### Effective hole mass and effective electron mass of crystals that contain arsenic

The table that follows gathers 14 crystals that contain arsenic together with their effective hole mass and effective electron mass. The values are not measured but calculated, with PBE as implemented in FLEUR. I did not relax the structures with the method used for the properties but beforehand, with PBEsol. Note that only the mean atomic mass is not calculated here: it is determined by the formula.

| crystal | hole mass (mₑ) | electron mass (mₑ) | mean atomic mass (u) |
|---|---|---|---|
| YAlAsP (R3m) | 0.40 | 0.587 | 55.45 |
| AlInAs2 (P-4m2) | 0.12 | 0.057 | 72.91 |
| Ca5As3H (P6_3/mcm) | 0.18 | 0.939 | 47.35 |
| BAs (zinc blende) | 0.23 | 0.295 | 42.87 |
| AlGaSbAs (P3m1) | 0.13 | 0.117 | 73.35 |
| AlInAsP (Pmm2) | 0.19 | 0.108 | 61.92 |
| Ga2AsP (R3m) | 0.15 | 0.088 | 61.34 |
| Al2AsP (R3m) | 0.29 | 0.321 | 39.96 |
| GaAs (wurtzite) | 0.09 | 0.033 | 72.32 |
| AlBSbAs (R3m) | 0.22 | 0.334 | 58.62 |
| RuAs2 (Pnnm) | 0.28 | 0.733 | 83.64 |
| Mg6AsP3 (R-3m) | 0.52 | 0.297 | 31.37 |
| Al2SbAs (R3m) | 0.20 | 0.101 | 62.66 |
| Al3GaSb2As2 (Cmm2) | 0.15 | 0.128 | 68.00 |

By and large, effective electron mass and effective hole mass move in the same direction in this table. Consider Ca5As3H and Mg6AsP3. The effective electron mass is 0.939 mₑ for Ca5As3H and 0.297 mₑ for Mg6AsP3, so Ca5As3H has the larger effective electron mass. Its effective hole mass, however, is smaller: 0.18 mₑ, as against 0.52 mₑ. Likewise, Al3GaSb2As2 has a larger effective electron mass than Al2SbAs, at 0.128 mₑ against 0.101 mₑ, while its effective hole mass of 0.15 mₑ is nonetheless smaller than the value of 0.20 mₑ for Al2SbAs. Although the effective electron mass of BAs (0.295 mₑ) is close to that of Mg6AsP3 (0.297 mₑ), their effective hole masses differ markedly, at 0.23 mₑ and 0.52 mₑ. Of the crystals in the table, Ca5As3H has the largest effective electron mass, 0.939 mₑ, and GaAs the smallest, 0.033 mₑ. I should add that these calculations say nothing about whether each of these crystals can actually be made. Some are known only from calculations.